This brief covers 9 crystals that contain indium. Their effective hole mass and minimum direct gap, as listed in the table, were calculated with revPBE in GPAW 26.7.0. The crystal structures had been relaxed beforehand with PBEsol.

| crystal | structure | hole mass (mₑ) | minimum direct gap (eV) |
|---|---|---|---|
| Al2GaIn3N6 | Cm | 0.36 | 0.831 |
| ScInN2 | P-4m2 | 1.13 | 2.098 |
| Al2GaInO6 | Cm | 3.58 | 3.140 |
| AlGa4InN6 | P3m1 | 0.63 | 1.111 |
| AlInO3 | R3c | 2.68 | 2.554 |
| AlGaInP3 | P3m1 | 0.27 | 1.264 |
| Al2InN3 | Cc | 0.73 | 2.101 |
| Al4GaIn7N12 | P3m1 | 0.24 | 0.533 |
| AlInCu2Te4 | I-4 | 0.17 | 0.680 |

The effective hole mass ranges from 0.17 mₑ for AlInCu2Te4 to 3.58 mₑ for Al2GaInO6. Crystals with a larger effective hole mass tend to have a larger minimum direct gap as well. The tendency does not hold for Al2GaIn3N6 compared with AlGaInP3. Although the effective hole mass of Al2GaIn3N6 is larger, 0.36 mₑ as opposed to 0.27 mₑ, its minimum direct gap of 0.831 eV is smaller than the 1.264 eV of AlGaInP3. For the 5 crystals that contain nitrogen, the effective hole mass averages 0.62 mₑ. The remaining crystals average 1.68 mₑ.